This memo covers 6 films with (10-11) faces. For each one the table gives work function and surface energy, as calculated with PBEsol in VASP.

```
crystal          crystal structure    film  work function (eV)  surface energy (J/m²)
As3P(10-11)                   R-3m  21.7 Å                 4.4                   0.39
Ag(10-11)                     R-3m   9.8 Å                 4.5                   1.04
Ni2Cu3(10-11)                 R-3m   8.6 Å                 4.8                   2.27
IrRu(10-11)                  P-3m1   9.1 Å                 5.1                   3.71
In3Au2Sn(10-11)               R-3m   4.0 Å                 4.1                   0.73
CdIr4(10-11)                  R-3m   4.7 Å                 5.1                   2.41
```

- For surface energy, the range runs from 0.39 J/m² for As3P(10-11) up to 3.71 J/m² for IrRu(10-11).
- In most cases a larger work function goes along with a higher surface energy.
- The trend breaks for As3P(10-11) and In3Au2Sn(10-11). With 4.4 eV against 4.1 eV, the work function of As3P(10-11) is larger, while its surface energy of 0.39 J/m² is lower than the 0.73 J/m² of In3Au2Sn(10-11).